I calculated the surface energy and work function for 12 films with (11-20) faces that contain germanium with LDA, using VASP, and list the results below.

```json
[
  {"crystal": "SiGe2C(11-20)", "crystal structure": "R3m", "film": "5.3 Å", "surface energy (J/m²)": 0.902, "work function (eV)": 4.7},
  {"crystal": "BeGeAs2(11-20)", "crystal structure": "R3m", "film": "5.7 Å", "surface energy (J/m²)": 0.957, "work function (eV)": 5.5},
  {"crystal": "Co2NiGe2(11-20)", "crystal structure": "P3m1", "film": "5.7 Å", "surface energy (J/m²)": 1.850, "work function (eV)": 5.1},
  {"crystal": "Ga2GeTe(11-20)", "crystal structure": "R3m", "film": "6.2 Å", "surface energy (J/m²)": 0.649, "work function (eV)": 4.9},
  {"crystal": "LaCo2Ge(11-20)", "crystal structure": "R-3m", "film": "4.0 Å", "surface energy (J/m²)": 1.686, "work function (eV)": 3.6},
  {"crystal": "Si3GeSnC3(11-20)", "crystal structure": "P3m1", "film": "5.0 Å", "surface energy (J/m²)": 1.364, "work function (eV)": 4.8},
  {"crystal": "GePb(11-20)", "crystal structure": "R-3m", "film": "6.9 Å", "surface energy (J/m²)": 0.421, "work function (eV)": 4.3},
  {"crystal": "LuAuGe(11-20)", "crystal structure": "P6_3mc", "film": "4.3 Å", "surface energy (J/m²)": 1.498, "work function (eV)": 4.5},
  {"crystal": "Ge3C(11-20)", "crystal structure": "P3m1", "film": "3.6 Å", "surface energy (J/m²)": 0.542, "work function (eV)": 4.6},
  {"crystal": "Ag3Ge(11-20)", "crystal structure": "P-6m2", "film": "7.2 Å", "surface energy (J/m²)": 1.104, "work function (eV)": 4.6},
  {"crystal": "Si3Ge3Sn2C2(11-20)", "crystal structure": "R3m", "film": "7.4 Å", "surface energy (J/m²)": 0.731, "work function (eV)": 4.6},
  {"crystal": "Si3Ge2C(11-20)", "crystal structure": "P3m1", "film": "7.2 Å", "surface energy (J/m²)": 0.828, "work function (eV)": 4.9}
]
```

In this set, knowing the surface energy of a crystal tells little about its work function. At the top end of work function is BeGeAs2(11-20) with 5.5 eV. At the bottom end is LaCo2Ge(11-20) with 3.6 eV.